**Calculated mean nearest-neighbour distance and density of crystals that contain titanium**

In this section we turn to 13 crystals that contain titanium, whose mean nearest-neighbour distance and density were calculated with LDA using Quantum ESPRESSO 7.5 and are set out in the table below. The mean atomic mass is listed alongside the calculated values, although it follows simply from the composition given by the formula.

```
crystal                mean atomic mass (u)  mean nearest-neighbour distance (Å)  density (g/cm³)
HfTiNi2Sn2 (P-4m2)                     96.9                                2.552              9.3
HfTi4Se10 (P-3m1)                      77.3                                2.538              6.3
TiCu (P4/nmm)                          55.7                                2.535              6.9
Zr2Ti3N5 (R-3m)                        39.6                                2.140              6.5
TiCoSi (Pnma)                          45.0                                2.348              6.1
Ti3Al6CuPt2 (Imm2)                     63.3                                2.648              7.3
TiNiSn (half-Heusler)                  75.1                                2.516              7.6
HfTiSi2 (Pmc2_1)                       70.6                                2.495              7.7
TiVN2 (P4/mmm)                         31.7                                2.054              6.1
TiPdSi (Pnma)                          60.8                                2.451              7.2
TiMoN2 (P6_3/mmc)                      43.0                                2.124              7.6
PbTiO3 (P4mm)                          60.6                                1.995              8.4
TiTaCN (P4/mmm)                        63.7                                2.149             10.6
```

The mean atomic mass and the mean nearest-neighbour distance tend to go together: where the mean atomic mass is higher, the mean nearest-neighbour distance is mostly larger as well. Compare TiTaCN and TiCu. Although the mean atomic mass of TiTaCN is higher (63.7 u against 55.7 u), its mean nearest-neighbour distance (2.149 Å) is smaller than the 2.535 Å of TiCu. Among these crystals the mean nearest-neighbour distance is largest for Ti3Al6CuPt2, at 2.648 Å, and smallest for PbTiO3, at 1.995 Å.